# On the density of states near the Fermi level and Fermi velocity of crystals of two elements

We calculated the density of states near the Fermi level and Fermi velocity of 6 crystals of two elements with PBEsol+SOC, using FLEUR, and the results are given below. Before these calculations, the crystal structures were relaxed with LDA. The mean atomic mass came from the formula, not from the calculations.

```
crystal               mean atomic mass (u)  DOS within 0.2 eV of the Fermi level (states/eV per atom)  mean Fermi velocity (×10⁵ m/s)
MoN (NiAs type)                         55                                                        0.5                             7.1
Al2Ru (antifluorite)                    52                                                        0.4                             7.7
MoP (NiAs type)                         63                                                        0.4                             6.1
Al2Au (antifluorite)                    84                                                        0.3                            10.4
Al2Cu (antifluorite)                    39                                                        0.3                            11.5
MoAs (NiAs type)                        85                                                        0.5                             5.3
```

A higher density of states near the Fermi level tended to go with a lower Fermi velocity. MoN and MoP went against this. MoN had the higher density of states near the Fermi level, 0.5 states/eV per atom against 0.4 states/eV per atom, but its Fermi velocity, 7.1 ×10⁵ m/s, was higher than the 6.1 ×10⁵ m/s of MoP. The Fermi velocity decreased steadily along MoN 7.1 ×10⁵ m/s, MoP 6.1 ×10⁵ m/s, MoAs 5.3 ×10⁵ m/s, where only one element changed down its group.